# Point defects in crystals that contain tin: density of states near the Fermi level, distance to the site's neighbours and change in volume per atom

Calculated values of density of states near the Fermi level, distance to the site's neighbours and change in volume per atom for 13 point defects in crystals that contain tin are collected in the table. The calculations used r2SCAN in the unnamed code.

\begin{tabular}{lrrrrr}
\hline
crystal & crystal structure & defect & DOS within 0.4 eV of the Fermi level (states/eV per atom) & mean distance to neighbours (Å) & change in volume (\%) \\
\hline
Si9Sn5 & R3m & In-doped, cell of 42 atoms & 0.08 & 2.612 & -0.127 \\
Si3Ge2Sn2C3 & R3m & 25\% In & 0.10 & 2.563 & 1.956 \\
Si5Sn & P-3m1 & 10\% P & 0.13 & 2.344 & -0.880 \\
Si7Sn3 & R3m & 14.3\% As & 0.13 & 2.444 & 1.446 \\
Si3GeSn2C4 & R3m & As-doped, cell of 30 atoms & 0.14 & 2.500 & 4.608 \\
GeSn & P3m1 & Ti-doped, cell of 24 atoms & 0.17 & 2.647 & -1.902 \\
CuSn2Sb3 & Cc & In-doped, cell of 36 atoms & 0.17 & 2.837 & -0.333 \\
Si4GeSn3 & P2 & 25\% Bi & 0.17 & 2.798 & 10.542 \\
CuSn & NiAs type & Pt-doped, cell of 32 atoms & 0.30 & 2.692 & 0.573 \\
PtSn2 & fluorite & Au-doped, cell of 24 atoms & 0.35 & 2.872 & 1.397 \\
ZrTiSn2 & Pmn2\_1 & As-doped, cell of 32 atoms & 0.52 & 2.912 & -0.978 \\
VSn2 & Fddd & 12.5\% Sb & 0.61 & 3.258 & -0.221 \\
V3Sn & Pm-3n & 8.33\% Mo & 1.14 & 2.877 & 0.762 \\
\hline
\end{tabular}

Looking at the change in volume per atom alone, the range runs from -1.902 % for Ti-doped GeSn to 10.542 % for Si4GeSn3 with 25% Bi. Here, knowing the change in volume per atom of a crystal says little about its distance to the site's neighbours. Taking the 4 crystals that contain germanium as one group, their mean change in volume per atom is 3.801 %, against 0.182 % for the rest.